The densities of 11 crystals of space group P-6m2 follow. They were calculated with VASP 6.6.1, using PBE. The mean atomic mass is not a calculated result. It follows from the formula.

| crystal | mean atomic mass (u) | density (g/cm³) |
|---|---|---|
| La2Ta | 152.92 | 9.01 |
| AlSiB | 21.96 | 2.69 |
| Si3Sn2 | 64.33 | 4.88 |
| K2In2Ag3 | 90.21 | 4.10 |
| Ti2Ga3 | 60.98 | 5.82 |
| Ti2Ru | 65.60 | 6.75 |
| Al3P2 | 28.58 | 2.63 |
| ZnBe4Se | 30.07 | 3.58 |
| K3RuW | 80.44 | 3.13 |
| Al3C2 | 20.99 | 1.88 |
| Ti5Si | 44.57 | 4.56 |

There is a positive tendency. Where the density is higher, the mean atomic mass is mostly higher too. An exception: Ti2Ga3 has a higher density than K2In2Ag3 (5.82 g/cm³ against 4.10 g/cm³). Its mean atomic mass is lower all the same (60.98 u against 90.21 u). Heavier atoms raise density. Larger volume per atom lowers it. In K2In2Ag3 the second effect wins: its volume per atom is 36.54 Å³, while that of Ti2Ga3 is 17.40 Å³. So K2In2Ag3 is less dense.